This table lists the ionisation energy, surface energy and minimum direct gap of 7 films with (11-20) faces. All values were calculated with PBE in SIESTA 5.4.2.

```
crystal,crystal structure,film,ionisation energy (eV),surface energy (J/m²),minimum direct gap (eV)
CaCuP(11-20),P6_3/mmc,6.1 Å,3.785,1.272,0.49
InBP2(11-20),P3m1,3.6 Å,5.187,0.120,1.02
CsNaCl2(11-20),R-3m,4.4 Å,5.553,0.165,5.03
MgZnO2(11-20),R-3m,7.6 Å,4.330,2.014,0.89
AlN(11-20),wurtzite,6.3 Å,5.791,2.414,2.84
MgSiO3(11-20),R-3,9.6 Å,6.556,1.452,3.48
ScAlN2(11-20),R-3m,4.6 Å,3.421,3.014,0.26
```

Now compare minimum direct gap and ionisation energy. Crystals with a larger minimum direct gap mostly have a higher ionisation energy as well. This is a tendency, not a strict rule. The trend does not hold for every pair. Compare CsNaCl2(11-20) with AlN(11-20). The minimum direct gap of CsNaCl2(11-20) is 5.03 eV, that of AlN(11-20) is 2.84 eV. But the ionisation energy of CsNaCl2(11-20) is lower, at 5.553 eV against 5.791 eV. In this set, MgSiO3(11-20) has the highest ionisation energy: 6.556 eV. ScAlN2(11-20) lies at the other end, with 3.421 eV.